**Point defects in crystals that contain antimony: maximum shift of a host atom, outward shift of the neighbours and defect formation energy**

Below are maximum shift of a host atom, outward shift of the neighbours and defect formation energy of 10 point defects in crystals that contain antimony, calculated with rVV10 using the unnamed code.

```
crystal,crystal structure,defect,max. shift of a host atom (Å),mean outward shift of neighbours (Å),defect formation energy (eV)
PbSb4Te7,P-3m1,"Sb-on-Te antisite (site 1 of 4), cell of 36 atoms",0.115,-0.111,0.6
GeSb2Te2S2,R3m,"Sb vacancy (next to 6 Te), cell of 27 atoms",0.377,-0.096,1.2
ScGe2SbTe5,P3m1,"Sb vacancy, cell of 35 atoms",0.205,-0.095,1.1
InGe2SbTe5,P3m1,"Sb-on-Te antisite (site 5 of 5), cell of 36 atoms",0.120,-0.059,0.6
GaGe2SbTe5,P3m1,"Ge-on-Sb antisite, cell of 36 atoms",0.208,-0.041,0.1
GeBiSbTe4,R3m,"Sb vacancy, cell of 27 atoms",0.290,-0.033,1.4
MnSb2Se4,C2/m,"Mn vacancy (site 2 of 2), cell of 27 atoms",0.237,0.013,0.6
SnBiSbTe4,R-3m,"Te-on-Sn antisite, cell of 42 atoms",0.263,0.018,1.4
GeSb2Te2Se2,R3m,"Sb vacancy (next to 6 Se), cell of 27 atoms",0.392,0.065,1.3
Sb6Te4Se4S,Cm,"Sb vacancy (site 1 of 4), cell of 29 atoms",0.476,0.123,1.6
```

The largest outward shift of the neighbours belongs to the Sb vacancy in Sb6Te4Se4S (0.123 Å) and the smallest to the Sb-on-Te antisite in PbSb4Te7 (-0.111 Å). A larger maximum shift of a host atom usually goes with a larger outward shift of the neighbours. Compare the Sb vacancy in GeSb2Te2S2 and the Ge-on-Sb antisite in GaGe2SbTe5: the maximum shift of a host atom of the Sb vacancy in GeSb2Te2S2 is larger (0.377 Å against 0.208 Å), while its outward shift of the neighbours is smaller (-0.096 Å against -0.041 Å). The 3 crystals that contain selenium have a mean outward shift of the neighbours of 0.067 Å, the others -0.060 Å.